## Calculated effective hole mass and band gap for crystals of space group I-4m2

We calculated effective hole mass and band gap for 20 crystals of space group I-4m2 with PBE, using VASP 6.6.1. The table gives the results. Mean atomic masses follow from the chemical formulas and are not results of the calculations.

| crystal | hole mass (mₑ) | band gap (eV) | mean atomic mass (u) |
|---|---|---|---|
| YSc2AlN4 | 0.35 | 0.45 | 33 |
| Si9Ge | 0.21 | 0.55 | 33 |
| Si2Ge | 0.17 | 0.56 | 43 |
| Al2GaSb3 | 0.10 | 0.58 | 81 |
| Al2GaSbAs2 | 0.13 | 0.74 | 66 |
| ZnCd2Se2S | 0.20 | 0.76 | 80 |
| ZnPb2Se2S | 0.59 | 0.83 | 112 |
| Y2ScInN4 | 0.41 | 0.83 | 49 |
| Zn5TeS4 | 0.48 | 0.94 | 58 |
| MgScTe2I | 1.14 | 0.95 | 90 |
| TaSi2SbO8 | 0.54 | 1.04 | 41 |
| MnS | 1.07 | 1.11 | 43 |
| Zn4HgS5 | 0.34 | 1.18 | 62 |
| Zn5Se3S2 | 0.27 | 1.41 | 63 |
| NbGaO4 | 1.31 | 1.71 | 38 |
| Mg5TeSe4 | 0.74 | 1.85 | 57 |
| Mg5Te2S3 | 0.72 | 1.94 | 47 |
| ZrTiO4 | 2.86 | 2.19 | 34 |
| Be4CdSe5 | 0.45 | 2.27 | 54 |
| ZrSi2SnO8 | 2.39 | 2.57 | 33 |

The largest effective hole mass is found for ZrTiO4 and the smallest effective hole mass for Al2GaSb3, at 2.86 mₑ and 0.10 mₑ. Crystals with a larger effective hole mass mostly have a larger band gap. Against this tendency, MgScTe2I has a larger effective hole mass than Be4CdSe5 (1.14 mₑ against 0.45 mₑ) and still a smaller band gap (0.95 eV against 2.27 eV). Averaged over the 4 crystals that contain oxygen, the effective hole mass is 1.77 mₑ. For the rest it is 0.46 mₑ.